The table below lists the lattice parameter a and density of states near the Fermi level of 11 crystals of space group P3m1, calculated with PBE+D3(BJ) in GPAW.

| crystal | a (Å) | DOS within 0.2 eV of the Fermi level (states/eV per atom) |
|---|---|---|
| GaInBi2 | 4.608 | 0.083 |
| AlIn2Sb2As | 4.407 | 0.044 |
| GaCuSb2Te5 | 4.127 | 0.290 |
| Ga2SbP | 4.089 | 0.044 |
| YMoSe3 | 3.940 | 0.495 |
| NbSnTe4 | 3.828 | 0.826 |
| Hf2Te3Se | 3.792 | 0.288 |
| HfPtTeSe3 | 3.792 | 0.199 |
| TaBiI | 3.412 | 0.729 |
| VWTe2Se2 | 3.396 | 0.269 |
| W2SnS6 | 3.292 | 0.067 |

At 4.608 Å, the lattice parameter a of GaInBi2 is the largest in the table, while W2SnS6 has the smallest, 3.292 Å. In this set of crystals, the density of states near the Fermi level does not follow the lattice parameter a in any clear way. A mean lattice parameter a of 4.275 Å holds for the 3 crystals that contain gallium, against 3.732 Å for all others. A close match in lattice parameter a does not mean a close match in density of states near the Fermi level: TaBiI and VWTe2Se2 have 3.412 Å and 3.396 Å, but 0.729 states/eV per atom and 0.269 states/eV per atom.

A calculated result does not mean that a crystal can be made. Some entries here exist only on paper.